# Data for crystals of three elements: density and volume per atom

The following table contains calculated values of the density and volume per atom for 10 crystals of three elements. The calculations were carried out in LAMMPS with rigid-ion Morse. The mean atomic mass in the table is not a result of the calculations but follows from the formula.

```
crystal     structure  mean atomic mass (u)  density (g/cm³)  volume per atom (Å³)
Li6CoO4      P4_2/nmc                  15.0            2.723                   9.1
Mg2Ti3O8       P6_3mc                  24.6            3.651                  11.2
Si2GeO6          C2/c                  25.0            3.772                  11.0
Ti3GeO8           R3m                  28.7            2.104                  22.6
MgCoO2         Pmc2_1                  28.8            3.980                  12.0
MgZrO3             Cm                  32.7            4.465                  12.2
SrTiO3            R3m                  36.7            5.048                  12.1
Sr4Ti3O10      I4/mmm                  38.5            4.983                  12.8
SrZnO2           Pnma                  46.2            5.514                  13.9
BaGeO3     P2_12_12_1                  51.6            4.860                  17.6
```

In this set, the volume per atom is largest for Ti3GeO8 and smallest for Li6CoO4, with values of 22.6 Å³ and 9.1 Å³. For most entries, a larger volume per atom is accompanied by a higher mean atomic mass. An exception is found in Ti3GeO8 and SrTiO3: Ti3GeO8 has the larger volume per atom of the two (22.6 Å³ against 12.1 Å³), yet its mean atomic mass is lower than that of SrTiO3 (28.7 u against 36.7 u). A mean volume per atom of 17.1 Å³ is found for the 3 crystals that contain germanium, compared with 11.9 Å³ for the rest.